### Crystals that contain arsenic: density, effective electron mass and effective hole mass

This table gives calculated values of the density, effective electron mass and effective hole mass for 13 crystals that contain arsenic. The calculations were carried out with PW91 in GPAW 26.7.0.

| crystal | structure | density (g/cm³) | electron mass (mₑ) | hole mass (mₑ) |
|---|---|---|---|---|
| Mg6AsP3 | R-3m | 2.3 | 0.30 | 0.5 |
| Mg3AsP | Cmme | 2.6 | 0.30 | 0.5 |
| Mg6As3P | R-3m | 2.9 | 0.10 | 0.5 |
| Al2AsP | R3m | 3.0 | 0.33 | 0.3 |
| Mg3As2 | Pn-3m | 3.1 | 0.08 | 0.5 |
| Al4As3P | Amm2 | 3.3 | 0.31 | 0.3 |
| Al4Sb2AsP | Pm | 3.7 | 0.34 | 0.3 |
| Al3SbAs2 | I-4m2 | 3.8 | 0.11 | 0.2 |
| Li2AsPSe4 | P1 | 4.1 | 0.34 | 0.5 |
| Al2Ga4As5P | Cm | 4.4 | 0.06 | 0.1 |
| Ga3As2P | I-4m2 | 4.7 | 0.03 | 0.1 |
| Ga4As3P | P3m1 | 4.8 | 0.03 | 0.1 |
| Ga4As3P | Pc | 4.8 | 0.03 | 0.1 |

The 4 crystals that contain gallium have a mean density of 4.7 g/cm³, compared with 3.2 g/cm³ for the others. In general, the effective hole mass is smaller where the density is higher, with some exceptions. The comparison of Li2AsPSe4 with Al2AsP runs against this pattern. Although Li2AsPSe4 has a higher density (4.1 g/cm³ versus 3.0 g/cm³), its effective hole mass of 0.5 mₑ is larger than that of Al2AsP (0.3 mₑ).